## Crystals that contain lithium compared by minimum direct gap and density

Using r2SCAN in VASP, we computed the minimum direct gap and density of 11 crystals that contain lithium. The table summarizes what came out.

| crystal | structure | minimum direct gap (eV) | density (g/cm³) |
|---|---|---|---|
| Na2Li2TeSe3 | P3m1 | 0.40 | 3.7 |
| BaLi3GaTe4 | P-43m | 1.61 | 4.1 |
| LiHfTiBiO6 | F-43m | 1.79 | 7.2 |
| CaLiN | Pnma | 1.90 | 2.4 |
| Li2PdH4 | I4/mmm | 2.34 | 3.2 |
| Li3VO4 | Pnma | 4.31 | 2.6 |
| LiGaSiO4 | C2/m | 4.37 | 4.3 |
| LiN3 | C2/m | 4.56 | 1.9 |
| Cs2LiYCl6 | Fm-3m | 5.49 | 3.3 |
| LiBr | rock salt | 5.99 | 3.6 |
| Li2ZrF6 | P-31m | 7.50 | 3.7 |

The minimum direct gap and the density of these crystals do not follow each other in any clear way. The minimum direct gap spans a range from 0.40 eV for Na2Li2TeSe3 up to 7.50 eV for Li2ZrF6.